Crystals that contain tin: elastic constant C13, minimum optical phonon frequency and bulk modulus

For 17 crystals that contain tin, the table reports the elastic constant C13, minimum optical phonon frequency and bulk modulus. These are calculated values: UPET 0.3.1 was used with PET-MAD-S 1.6 throughout.

| crystal | structure | C13 (GPa) | min. optical phonon at Γ (cm⁻¹) | bulk modulus (GPa) |
|---|---|---|---|---|
| Ba3HfSn2O9 | P-3m1 | 91 | 101.0 | 157.28 |
| Si14GeSn | P-42m | 57 | 90.3 | 81.63 |
| Sc2AgSnN4 | P-6m2 | 112 | 89.3 | 152.54 |
| Ti2GeSnC2 | P3m1 | 89 | 64.0 | 118.17 |
| InAuPd2Sn | P3m1 | 70 | 55.7 | 107.13 |
| GeSn3C2 | P3m1 | 53 | 54.5 | 88.75 |
| SiGe3Sn2 | P3m1 | 30 | 47.2 | 55.76 |
| Ag3Pd3Sn2 | R3m | 75 | 45.4 | 113.01 |
| Cs4TiSnCl12 | P4/mmm | 9 | 40.9 | 11.29 |
| Si5GeSn2 | P3m1 | 39 | 39.1 | 68.31 |
| Zn2HgSn3P6 | P-4m2 | 50 | 38.0 | 65.69 |
| Cd2SnPb2S5 | R3m | 49 | 33.6 | 63.44 |
| Si3Ge2Sn5 | R3m | 31 | 30.9 | 53.27 |
| CuAu2Sn3 | P-3m1 | 56 | 27.3 | 81.00 |
| Cd2SnTe3 | I4/mmm | 26 | 24.5 | 45.66 |
| Si7Ge2Sn7 | P3m1 | 35 | 20.1 | 57.82 |
| GeSnSeS | P4/mmm | 15 | -168.9 | 54.19 |

The highest elastic constant C13 in the table belongs to Sc2AgSnN4, at 112 GPa. The lowest belongs to Cs4TiSnCl12, at 9 GPa. There is a tendency, with some exceptions, for the bulk modulus to be higher in crystals where the elastic constant C13 is higher. Compare Si14GeSn with GeSn3C2. Although Si14GeSn has the higher elastic constant C13 (57 GPa, against 53 GPa for GeSn3C2), its bulk modulus of 81.63 GPa is lower than the 88.75 GPa of GeSn3C2.

The table follows the common convention of listing imaginary phonon frequencies as negative numbers. Any structure with one of these is not stable in its present form.